Properties of crystals that contain indium: formation energies

Calculations with PBEsol, performed in GPAW 26.7.0, provide the formation energies of the 10 crystals that contain indium shown below. No calculation is involved in the mean atomic mass, which is obtained from the formula of each crystal.

<table>
<tr><th>crystal</th><th>structure</th><th>formation energy (eV/atom)</th><th>mean atomic mass (u)</th></tr>
<tr><td>InAuTe2</td><td>R3m</td><td>-0.158</td><td>141.75</td></tr>
<tr><td>AlGa2In3Sb3As3</td><td>P31m</td><td>-0.104</td><td>91.74</td></tr>
<tr><td>GaInTeSe</td><td>Pbcm</td><td>-0.359</td><td>97.78</td></tr>
<tr><td>InAu9Sn2</td><td>P-6m2</td><td>0.043</td><td>177.08</td></tr>
<tr><td>Y3InP4</td><td>Pm-3m</td><td>-1.204</td><td>63.18</td></tr>
<tr><td>ZnIn2Te2Se2</td><td>C2</td><td>-0.430</td><td>101.17</td></tr>
<tr><td>InBi5</td><td>P-62m</td><td>0.077</td><td>193.29</td></tr>
<tr><td>In4N3Cl3</td><td>Cm</td><td>-0.163</td><td>60.77</td></tr>
<tr><td>Al3In</td><td>Cu3Au type</td><td>0.130</td><td>48.94</td></tr>
<tr><td>In5Ag3Sn3Sb</td><td>Amm2</td><td>0.015</td><td>114.63</td></tr>
</table>

The mean atomic mass and the formation energy of these crystals show no evident connection.

Such calculations leave open whether all the crystals listed can be made, and some exist only as theoretical structures.